I calculated volume per atom and density for 11 crystals of space group P3m1 with MACE-MPA-0, using MACE 0.3.16. The results are collected in the table below. The column with the mean atomic mass comes from the formulas, not from the calculations.

| crystal | mean atomic mass (u) | volume per atom (Å³) | density (g/cm³) |
|---|---|---|---|
| AlIn2N3 | 49.8 | 14.249 | 5.8 |
| MgCo7O8 | 35.3 | 12.409 | 4.7 |
| HfSnPbC | 129.1 | 21.982 | 9.8 |
| V2Si3C5 | 24.6 | 10.951 | 3.7 |
| Si4GeSn | 50.6 | 23.227 | 3.6 |
| Hf3Mo3CN5 | 75.4 | 11.150 | 11.2 |
| GaAuTe2 | 130.5 | 32.026 | 6.8 |
| InAuSe2 | 117.4 | 30.044 | 6.5 |
| Cd2HgTe3 | 134.7 | 36.892 | 6.1 |
| Re7Mo3 | 159.1 | 15.482 | 17.1 |
| RhRu | 102.0 | 13.941 | 12.1 |

The largest value of density in this set, 17.1 g/cm³, is that of Re7Mo3. The smallest, 3.6 g/cm³, is that of Si4GeSn. The density and the mean atomic mass tend to rise together: a higher density usually comes with a higher mean atomic mass. Hf3Mo3CN5 and Cd2HgTe3 are an exception. Hf3Mo3CN5 has the higher density (11.2 g/cm³ against 6.1 g/cm³). Yet its mean atomic mass is lower, at 75.4 u against 134.7 u. I find Cd2HgTe3 less dense than Hf3Mo3CN5 despite its heavier atoms. The volume per atom explains it: 36.892 Å³ against 11.150 Å³. Density is mean atomic mass over volume per atom, so the larger volume of Cd2HgTe3 more than offsets its heavier atoms.